Results for crystals with the cubic perovskite structure: elastic constant C12 and lattice parameter a

For 13 crystals with the cubic perovskite structure, elastic constant C12 and lattice parameter a were calculated with PET-OMat-S using UPET. The results are given below.

```
crystal  C12 (GPa)   a (Å)
RbPbBr3       5.78  5.9820
SrRuO3      106.25  3.9696
ScTiO3      112.31  3.8497
SrHfO3       75.23  4.1382
SrAuH3       56.25  3.9654
YMnS3        32.66  4.5916
SrNbO3       91.20  4.0893
CsCaF3       24.61  4.5819
CsMgF3       47.82  4.2543
SrSnO3       76.17  4.1122
YTiO3       102.61  3.8946
HfPbO3       88.58  4.1529
YTiS3        57.04  4.6712
```

The elastic constant C12 ranges from 5.78 GPa for RbPbBr3 to 112.31 GPa for ScTiO3. Crystals with a larger lattice parameter a tend to have a lower elastic constant C12. HfPbO3 and SrAuH3 do not follow this tendency. HfPbO3 has the larger lattice parameter a (4.1529 Å against 3.9654 Å), but its elastic constant C12 is higher (88.58 GPa against 56.25 GPa). Likewise, YTiS3 has a larger lattice parameter a than CsCaF3 (4.6712 Å against 4.5819 Å) and yet an elastic constant C12 that is higher (57.04 GPa against 24.61 GPa). Of the crystals listed, 7 contain oxygen. Their mean elastic constant C12 is 93.19 GPa, against 37.36 GPa for the others. With almost equal lattice parameter a values, 3.9654 Å for SrAuH3 and 3.8946 Å for YTiO3, the two differ clearly in elastic constant C12: 56.25 GPa against 102.61 GPa.